**Crystals that contain barium: volume per atom and density**

This table gives volume per atom and density for 17 crystals that contain barium. They were computed in MACE at the MACE-MPA-0 level. The mean atomic mass is not a calculated result but follows from the formula.

```
crystal	structure	volume per atom (Å³)	mean atomic mass (u)	density (g/cm³)
Ba3Ti2PbO9	Cmmm	14.16	57.26	6.713
Ba2SiGeO6	Fm-3m	11.99	47.14	6.526
BaYCu2O5	P4/mmm	12.80	48.15	6.245
BaCaSn2O6	Fm-3m	14.07	51.08	6.028
Ba2Ga2HgO6	R-3m	17.99	64.61	5.965
Ba3ZrTi2O9	P4mm	14.01	49.53	5.872
BaSrFeBiSe6	F-43m	28.87	96.36	5.542
BaSrTi2O6	I4mm	12.88	41.67	5.374
BaCa2PbO	P4/mmm	27.43	88.14	5.336
BaTiO3	R-3	14.72	46.64	5.263
BaSrVSnO6	P3m1	15.62	49.06	5.215
BaSiSO2	P4/mmm	15.07	45.89	5.058
BaLiCuO2	Imma	16.43	47.96	4.847
BaSrI2O	Ima2	35.16	98.95	4.673
BaPO3	P2_1/c	18.26	43.26	3.935
Cs2Ba2Br3Cl3	P-4m2	47.04	88.65	3.130
BaP2C	R-3m	33.34	52.82	2.631
```

At 47.04 Å³, the volume per atom of Cs2Ba2Br3Cl3 is the largest in the table. The smallest is that of Ba2SiGeO6, at 11.99 Å³. Where the density is higher, the volume per atom is mostly smaller. Compare BaSrFeBiSe6 and BaSiSO2: the density is 5.542 g/cm³ for BaSrFeBiSe6 and 5.058 g/cm³ for BaSiSO2, while the volume per atom is 28.87 Å³ and 15.07 Å³. So the crystal with the higher density here has the larger volume per atom. The higher density of BaSrFeBiSe6 compared with BaSiSO2 comes from heavier atoms. Their mean mass is 96.36 u against 45.89 u, which more than offsets the larger volume per atom of BaSrFeBiSe6, since density is mass over volume per atom.